For 10 films with (10-10) faces the calculated work function, mean nearest-neighbour distance, density of states near the Fermi level and surface energy are given below. The calculations used PBEsol and were run in Quantum ESPRESSO.

| crystal | crystal structure | film | work function (eV) | mean nearest-neighbour distance (Å) | DOS within 0.2 eV of the Fermi level (states/eV per atom) | surface energy (J/m²) |
|---|---|---|---|---|---|---|
| Ir(10-10) | hcp | 11.8 Å | 5.603 | 2.6587 | 1.36 | 2.7 |
| Ta5NbN6(10-10) | P-62m | 4.5 Å | 4.601 | 2.0027 | 0.91 | 3.6 |
| CuAuSn2(10-10) | P-3m1 | 7.3 Å | 4.276 | 2.6282 | 0.59 | 0.9 |
| Nb2CN(10-10) | R-3m | 4.5 Å | 4.265 | 2.0263 | 0.66 | 3.0 |
| Nb6C5N(10-10) | P-31m | 4.6 Å | 4.182 | 2.0650 | 0.93 | 3.6 |
| HfTiN2(10-10) | P-3m1 | 10.5 Å | 4.117 | 2.1308 | 0.43 | 1.9 |
| Zr2HfN3(10-10) | P-3m1 | 11.1 Å | 3.804 | 2.1643 | 0.37 | 2.8 |
| Ba2TiNbS6(10-10) | P-3m1 | 17.5 Å | 3.750 | 2.5681 | 0.11 | 0.3 |
| ZrRuAs(10-10) | P-62m | 22.7 Å | 3.733 | 2.5803 | 0.66 | 2.3 |
| Ti2CO(10-10) | R-3m | 3.5 Å | 3.118 | 1.9713 | 0.65 | 2.6 |

Among the 5 crystals that contain nitrogen, the mean surface energy is 3.0 J/m², compared with 1.8 J/m² for the remaining ones. Broadly, a higher surface energy comes with a higher density of states near the Fermi level in this table, although the pattern is not strict. The tendency does not hold for Zr2HfN3(10-10) and ZrRuAs(10-10). Although Zr2HfN3(10-10) has the higher surface energy, 2.8 J/m² compared with 2.3 J/m², its density of states near the Fermi level of 0.37 states/eV per atom is lower than the 0.66 states/eV per atom of ZrRuAs(10-10).